Below are 7 crystals of space group P4/mmm that contain iodine with their elastic constant C44, elastic constant C33 and effective hole mass. The values come from calculations with PBE, run in VASP.

| crystal | C44 (GPa) | C33 (GPa) | hole mass (mₑ) |
|---|---|---|---|
| Cs2IBr | 3.7 | 23.89 | 1.311 |
| RbKIBr | 3.8 | 23.98 | 1.297 |
| Cs2GePbI6 | 4.7 | 35.83 | 0.119 |
| Li4PbSe2I2 | 8.6 | 33.62 | 0.952 |
| K6IBrO2 | 10.9 | 39.49 | 1.281 |
| Na6IBrO2 | 20.9 | 57.32 | 1.357 |
| Li6IClO2 | 40.8 | 75.11 | 1.103 |

There is no clear link between the elastic constant C33 and the effective hole mass here. The mean effective hole mass is 1.311 mₑ for the crystals that contain bromine. There are 4 of them. The mean for all other crystals is 0.725 mₑ.